### Table of density and volume per atom for crystals of three elements

This table collects calculated values of density and volume per atom for 11 crystals of three elements. The calculations used PBE+D3 as implemented in VASP 6.6.1. The formula alone fixes the mean atomic mass listed in the table.

| crystal | structure | density (g/cm³) | mean atomic mass (u) | volume per atom (Å³) |
|---|---|---|---|---|
| BPO4 | I-4 | 2.7 | 18 | 10.65 |
| MgAl2C2 | P-3m1 | 3.0 | 20 | 11.29 |
| Ti3AlC | Pm-3m | 4.3 | 37 | 14.20 |
| CaMn2P2 | P-3m1 | 4.3 | 42 | 16.38 |
| NaCrO2 | R-3m | 4.3 | 27 | 10.23 |
| RbCdF3 | cubic perovskite | 4.7 | 51 | 18.09 |
| BaTiO3 | P4mm | 5.9 | 47 | 13.16 |
| YNi2P2 | I4/mmm | 6.5 | 54 | 13.68 |
| BiClO | P4/nmm | 7.5 | 87 | 19.12 |
| LaIrSi3 | I4mm | 7.8 | 83 | 17.77 |
| CePt3B | P4mm | 15.4 | 147 | 15.90 |

At 15.4 g/cm³, the density of CePt3B is the highest in the table. At the other end stands BPO4, with 2.7 g/cm³. The mean atomic mass and the density mostly rise together in this table. The tendency does not hold for RbCdF3 and BaTiO3. Although the mean atomic mass is higher for RbCdF3, at 51 u compared with 47 u, its density of 4.7 g/cm³ is lower than the 5.9 g/cm³ of BaTiO3. The lower density of RbCdF3 compared with BaTiO3 comes from the room its atoms occupy. Its volume per atom is 18.09 Å³, against 13.16 Å³ for BaTiO3. This outweighs the heavier atoms of RbCdF3.